# A table of mean nearest-neighbour distance and surface energy for films with (111) faces

For this table we took 18 films with (111) faces and ran PET-MAD-S 1.6 calculations in UPET 0.3.1 to get their mean nearest-neighbour distance and surface energy.

| crystal | crystal structure | film | mean nearest-neighbour distance (Å) | surface energy (J/m²) |
|---|---|---|---|---|
| Cs2HfCl6(111) | Fm-3m | 11.9 Å | 2.7149 | 0.1 |
| K2PtBr6(111) | Fm-3m | 5.8 Å | 2.6945 | 0.1 |
| CaF2(111) | fluorite | 6.4 Å | 2.3303 | 0.5 |
| CdF2(111) | fluorite | 6.3 Å | 2.3285 | 0.5 |
| Ag2O(111) | Pn-3m | 10.9 Å | 2.0575 | 0.7 |
| CdAu3(111) | Cu3Au type | 4.9 Å | 2.9453 | 0.7 |
| Ga2Au(111) | antifluorite | 14.0 Å | 2.6147 | 0.8 |
| Au(111) | fcc | 9.5 Å | 2.9280 | 0.8 |
| Au3Pd(111) | Cu3Au type | 9.3 Å | 2.8648 | 1.1 |
| LuGa3(111) | Cu3Au type | 4.8 Å | 2.6942 | 1.1 |
| HgPt3(111) | Cu3Au type | 4.6 Å | 2.7369 | 1.2 |
| NiSi2(111) | fluorite | 6.2 Å | 2.3129 | 1.3 |
| AgPt3(111) | Cu3Au type | 4.5 Å | 2.7179 | 1.5 |
| Cu(111) | fcc | 12.3 Å | 2.5115 | 1.6 |
| Rh(111) | fcc | 8.8 Å | 2.6523 | 2.3 |
| VIr3(111) | Cu3Au type | 8.8 Å | 2.5476 | 2.7 |
| Mn(111) | fcc | 14.0 Å | 2.4149 | 3.0 |
| Cr(111) | bcc | 11.4 Å | 2.3265 | 3.9 |

Put side by side, surface energy and mean nearest-neighbour distance showed no clear relation for these crystals.